## Data for crystals that contain titanium: calculated c-axis thermal expansion coefficient at 300 K, entropy at 298 K and elastic constant C33

This table collects calculated c-axis thermal expansion coefficient at 300 K, entropy at 298 K and elastic constant C33 for 8 crystals that contain titanium. The method throughout is PET-OMAD-S, and the program is UPET 0.3.1.

```
crystal  structure  c-axis thermal expansion coefficient at 300 K (×10⁻⁶/K)  entropy at 298 K (J/(K·mol of atoms))  C33 (GPa)
NaTiS2        R-3m                                                     11.8                                  27.89        103
TiAl      I4_1/amd                                                      9.6                                  25.16        183
TiGa3       I4/mmm                                                     19.6                                  33.05        197
BaTiO3         R3m                                                      4.9                                  21.65        236
Ti2Sn     P6_3/mmc                                                     17.2                                  31.46        274
TiS        WC type                                                      7.8                                  19.79        339
ZrTiN2       P-6m2                                                      9.7                                  16.29        511
TiO      NiAs type                                                     −2.6                                  16.24        550
```

The entropy at 298 K and the elastic constant C33 tend to run in opposite directions here. Where the entropy at 298 K is higher, the elastic constant C33 is mostly lower. One exception is TiGa3. Its entropy at 298 K is higher than that of NaTiS2 (33.05 J/(K·mol of atoms) against 27.89 J/(K·mol of atoms)), yet its elastic constant C33 is higher (197 GPa against 103 GPa). Among these crystals the elastic constant C33 is highest for TiO and lowest for NaTiS2, with values of 550 GPa and 103 GPa.